**Computed formation energy and mean nearest-neighbour distance for crystals of space group Pmma**

Below are 6 crystals of space group Pmma. For each one the table gives the formation energy and mean nearest-neighbour distance, as calculated with r2SCAN in VASP.

```
crystal,formation energy (eV/atom),mean nearest-neighbour distance (Å)
IrW,-0.2939,2.73
TaMoN2,-0.7956,2.19
Ag3AuSn4,0.0354,2.84
SiGeO4,-2.3328,1.64
NaLaZr2O6,-3.5244,2.16
Ni3AuSn4,-0.1825,2.58
```

On the whole, formation energy and mean nearest-neighbour distance go together here: where the formation energy is higher, the mean nearest-neighbour distance is usually larger too. Counterexample: SiGeO4, formation energy -2.3328 eV/atom, mean nearest-neighbour distance 1.64 Å, against NaLaZr2O6, formation energy -3.5244 eV/atom, mean nearest-neighbour distance 2.16 Å. The formation energy is higher for SiGeO4, the mean nearest-neighbour distance smaller.